## Crystals that contain bromine: volume per atom and density

This section collects volume per atom and density for 7 crystals that contain bromine. The values are results of PBE calculations carried out with VASP 6.6.1. Note on the table: the mean atomic mass follows from the formula and is not an output of the calculations.

```
crystal                     volume per atom (Å³)  mean atomic mass (u)  density (g/cm³)
Re2Br (R-3m)                                20.7                150.77            12.10
PtBr2 (P4/mmm)                              24.6                118.30             8.00
Nb2Br (Fddd)                                19.8                 88.57             7.42
TaHBr2 (P4/nmm)                             29.5                 85.44             4.80
CsSnBr3 (cubic perovskite)                  41.0                 98.27             3.98
TaBr5 (R-3m)                                44.9                 96.75             3.58
Mg3ScBr3 (Pm-3m)                            31.0                 51.08             2.74
```

The highest density in the table belongs to Re2Br, at 12.10 g/cm³, and the lowest to Mg3ScBr3, at 2.74 g/cm³. There is a general tendency for the density to be lower in crystals whose volume per atom is larger. Against this trend, Re2Br has a larger volume per atom than Nb2Br (20.7 Å³ versus 19.8 Å³), and still the density of Re2Br is higher: 12.10 g/cm³ against 7.42 g/cm³. The larger volume per atom of Re2Br would by itself make it less dense than Nb2Br. However, its mean atomic mass of 150.77 u, compared with 88.57 u for Nb2Br, is high enough that Re2Br ends up denser. Density is the ratio of these two quantities, so this accounts for the difference completely.